### Computed density of states near the Fermi level and maximum atomic spin moment, films with (001) faces

The table lists the density of states near the Fermi level and maximum atomic spin moment of 8 films with (001) faces, calculated with WC in FLEUR. The crystal structures were relaxed beforehand with a different method, PBEsol.

```
crystal        crystal structure                     film  DOS within 0.2 eV of the Fermi level (states/eV per atom)  max. spin moment of an atom (μB)
GdP(001)               rock salt                   17.0 Å                                                       0.10                             6.969
MnCu2Sn(001)                Cmcm                    8.6 Å                                                       0.50                             3.710
AlGa2Fe4(001)                  –  10 Å, Ga at the surface                                                       0.69                             2.143
Fe(001)                      fcc                    5.5 Å                                                       0.80                             2.538
Co(001)                      fcc                    8.7 Å                                                       1.16                             1.854
Co3Ni2(001)                 C2/m                   11.6 Å                                                       1.18                             1.789
MnFe2(001)                  Fmmm                   17.9 Å                                                       1.21                             2.172
Ni(001)                      fcc                   10.4 Å                                                       1.63                             0.742
```

The maximum atomic spin moment is largest for GdP(001), at 6.969 μB, and smallest for Ni(001), at 0.742 μB. Crystals with a larger maximum atomic spin moment mostly have a lower density of states near the Fermi level. Compare MnFe2(001) and Co(001). The maximum atomic spin moment is 2.172 μB for MnFe2(001) and 1.854 μB for Co(001), and the density of states near the Fermi level is 1.21 states/eV per atom for MnFe2(001) and 1.16 states/eV per atom for Co(001). The crystal with the larger maximum atomic spin moment thus has the higher density of states near the Fermi level, against the tendency.